Computed volume per atom, Debye temperature and bulk modulus for crystals that contain silicon

The table below lists the volume per atom, Debye temperature and bulk modulus of 8 crystals that contain silicon. All values were calculated with PET-MAD-S 1.6 in UPET.

| crystal | structure | volume per atom (Å³) | elastic Debye temperature (K) | bulk modulus (GPa) |
|---|---|---|---|---|
| Si5PbC6 | Cm | 11.5 | 783 | 194.22 |
| W2MoSi5Ge | Cm | 13.6 | 582 | 192.02 |
| HfVSiN | R3m | 13.2 | 433 | 171.40 |
| TaVSi2 | R-3m | 15.5 | 404 | 151.55 |
| ZrMoSi2 | R-3m | 17.3 | 393 | 135.99 |
| MgSiAs2 | Pna2_1 | 23.6 | 341 | 60.70 |
| Be2SiSnSb4 | I-4 | 26.2 | 289 | 55.85 |
| Cs2SiS4 | C2/m | 32.2 | 169 | 15.21 |

In most cases, a higher bulk modulus was accompanied by a smaller volume per atom. This did not hold for W2MoSi5Ge and HfVSiN. The bulk modulus of W2MoSi5Ge, 192.02 GPa, exceeded that of HfVSiN, 171.40 GPa, but the volume per atom of W2MoSi5Ge was larger, at 13.6 Å³ against 13.2 Å³. Of the crystals in the table, Cs2SiS4 had the largest volume per atom, at 32.2 Å³, and Si5PbC6 the smallest, at 11.5 Å³.